The density, mean nearest-neighbour distance, transverse speed of sound and Young's modulus given here for 10 crystals that contain tantalum came from PBEsol calculations run in VASP 6.6.1.

```
crystal,structure,density (g/cm³),mean nearest-neighbour distance (Å),transverse speed of sound (km/s),Young's modulus (GPa)
TaPt,P4/mmm,19.668,2.790,2.57,337.59
Ta2Co,I4/mcm,15.478,2.543,2.33,226.38
Ta2Be,I4/mcm,14.191,2.509,2.84,288.01
TaNb,Cmmm,12.825,2.842,2.04,147.13
TaPdSi,Pnma,11.835,2.484,2.75,237.26
TaWMoP3,P3m1,10.484,2.457,3.63,346.75
TaNbSi,P3m1,9.721,2.540,2.01,109.12
TaWMo2Si8,Cmm2,7.960,2.608,4.57,396.56
YTaGe2O8,I-4,7.147,1.842,3.45,225.55
Mg4Ta2S9,P-3c1,4.209,2.429,2.01,47.20
```

Where the transverse speed of sound was higher, the Young's modulus was mostly higher too. YTaGe2O8 and TaPt did not fit this. The transverse speed of sound of YTaGe2O8 was higher (3.45 km/s against 2.57 km/s), but its Young's modulus, 225.55 GPa, was lower than the 337.59 GPa of TaPt.